Calculated distance to the site's neighbours and substitution energy of point defects in crystals that contain niobium

The following table gives distance to the site's neighbours and substitution energy for 13 point defects in crystals that contain niobium. Each value is a calculated one. The method is PET-OMat-S, and the program is UPET.

| crystal | crystal structure | defect | mean distance to neighbours (Å) | substitution energy (eV) |
|---|---|---|---|---|
| TaNb2N3 | P-6m2 | V-doped, cell of 24 atoms | 2.1926 | 0.184 |
| TaNbC2 | R-3m | W-doped, cell of 28 atoms | 2.2297 | 1.560 |
| TaNbCN | R3m | W-doped, cell of 28 atoms | 2.2418 | 1.784 |
| Ta2Nb4C3 | Cm | Zr-doped, cell of 27 atoms | 2.2593 | 0.165 |
| Ta3Nb5N8 | Pm | Zr-doped, cell of 32 atoms | 2.2663 | −1.365 |
| Hf2NbCN2 | P3m1 | Zr-doped, cell of 24 atoms | 2.2822 | 0.056 |
| HfTaNbC3 | P-3m1 | Zr-doped, cell of 36 atoms | 2.3129 | 0.209 |
| TaNb4N5 | P-6m2 | S-doped, cell of 40 atoms | 2.3645 | 2.467 |
| Sc2Nb2BC | Cm | S-doped, cell of 24 atoms | 2.4545 | −1.142 |
| TiNbAl2Ru4 | P4/mmm | Si-doped, cell of 32 atoms | 2.6126 | −0.484 |
| TaNbAl6 | Cmmm | Cu-doped, cell of 32 atoms | 2.7874 | 0.383 |
| Ba2Nb5O9 | P4/mmm | Ca-doped, cell of 32 atoms | 2.9428 | 0.642 |
| NbGeSb | P4/nmm | Pb-doped, cell of 24 atoms | 3.1133 | 1.025 |

In this table, the distance to the site's neighbours of Pb-doped NbGeSb is the largest, at 3.1133 Å. That of V-doped TaNb2N3 is the smallest, at 2.1926 Å. The distance to the site's neighbours and the substitution energy show no clear relation in this table. The mean distance to the site's neighbours is 2.3318 Å for the 8 crystals that contain tantalum. It is 2.6811 Å for the remaining ones.

Only neutral defects are considered. The energies are for atoms exchanged with the pure elements.